# Calculated band gap and mean nearest-neighbour distance of crystals of space group R3m

We calculate the band gap and mean nearest-neighbour distance of 16 crystals of space group R3m with PBEsol in Quantum ESPRESSO 7.5, and the table below gives the results. We take the mean atomic mass from the formula, not from the calculations.

| crystal | band gap (eV) | mean nearest-neighbour distance (Å) | mean atomic mass (u) |
|---|---|---|---|
| CdHg4Te4Se | 0.000 | 2.771 | 150.41 |
| CdHgTeSe | 0.000 | 2.686 | 129.89 |
| Pb7Se3S4 | 0.171 | 2.978 | 129.68 |
| Hg2PBr | 0.000 | 2.556 | 128.01 |
| CdTe | 0.638 | 2.815 | 120.00 |
| AlIn6Sb7 | 0.000 | 2.786 | 112.02 |
| In2SbN | 0.000 | 2.338 | 91.35 |
| Cd4TeSeS2 | 0.000 | 2.576 | 90.04 |
| Ga5Sb2As3 | 0.000 | 2.498 | 81.69 |
| GeSn5C4 | 0.000 | 2.233 | 71.42 |
| Al3Ga2Sb2As3 | 0.000 | 2.507 | 68.87 |
| KTiSe2 | 0.000 | 2.742 | 61.23 |
| CsS3Cl | 1.702 | 2.526 | 52.91 |
| AlGaAsN | 0.000 | 2.087 | 46.41 |
| MgGaInO4 | 2.082 | 1.986 | 38.98 |
| B12AsP | 2.497 | 1.772 | 16.83 |

Crystals with a higher mean atomic mass mostly have a larger mean nearest-neighbour distance as well. In2SbN and KTiSe2 go against this tendency: In2SbN has the higher mean atomic mass (91.35 u against 61.23 u), yet its mean nearest-neighbour distance is smaller, 2.338 Å against 2.742 Å. Of all entries, Pb7Se3S4 shows the largest mean nearest-neighbour distance (2.978 Å) and B12AsP the smallest mean nearest-neighbour distance (1.772 Å).